Calculations with LDA, run in GPAW 26.7.0, provide the band gaps of the 6 crystals of four elements in the table below. r2SCAN provides the relaxed crystal structures that these calculations start from. The formula alone fixes the mean atomic mass, so this column does not depend on the calculations.

```
crystal,mean atomic mass (u),band gap (eV)
BaHf2PbO6 (Pmm2),79.8,3.470
SrCaZr2O6 (P4/mmm),40.6,3.228
LaLuBiAs (R3m),149.4,0.000
CaZr2PbO6 (Pmm2),52.6,3.215
TiMoSiC (R3m),46.0,0.000
Ga2BAsP2 (I-4m2),47.9,0.384
```

The 3 crystals that contain oxygen have a mean band gap of 3.304 eV, the others a mean of 0.128 eV. Across the table, the band gap and the mean atomic mass vary without any evident connection.